Films with (11-20) faces and their surface energy, band gap and ionisation energy

The table lists the surface energy, band gap and ionisation energy of 12 films with (11-20) faces, calculated with PBEsol in GPAW.

| crystal | crystal structure | film | surface energy (J/m²) | band gap (eV) | ionisation energy (eV) |
|---|---|---|---|---|---|
| AlGaInP3(11-20) | P3m1 | 4.0 Å | 0.70 | 1.975 | 5.640 |
| AlIn3P4(11-20) | P3m1 | 6.1 Å | 0.71 | 1.177 | 5.574 |
| In2AsP(11-20) | P3m1 | 4.2 Å | 0.48 | 1.819 | 5.450 |
| HgSe(11-20) | wurtzite | 8.7 Å | 0.17 | 0.784 | 5.447 |
| CdSnP2(11-20) | P3m1 | 8.3 Å | 0.49 | 0.641 | 5.129 |
| InCuSe2(11-20) | P3m1 | 8.1 Å | 0.32 | 0.694 | 5.124 |
| MgZnO2(11-20) | R-3m | 6.0 Å | 1.85 | 1.088 | 4.902 |
| VAlC2(11-20) | P6_3mc | 6.6 Å | 2.16 | 0.508 | 4.616 |
| AlBN2(11-20) | P3m1 | 12.8 Å | 0.72 | 1.886 | 4.518 |
| MgSnPbSe3(11-20) | P3m1 | 6.2 Å | 0.54 | 0.286 | 4.471 |
| Sr2SO(11-20) | R-3m | 3.9 Å | 0.59 | 2.408 | 4.278 |
| BaAg2S2(11-20) | P-3m1 | 4.3 Å | 0.44 | 1.284 | 3.901 |

The surface energy shows no systematic dependence on the band gap for these crystals. Among these crystals, Sr2SO(11-20) has the largest band gap (2.408 eV) and MgSnPbSe3(11-20) the smallest band gap (0.286 eV). Separating the 3 crystals that contain selenium from the others gives mean band gaps of 0.588 eV and 1.421 eV, respectively.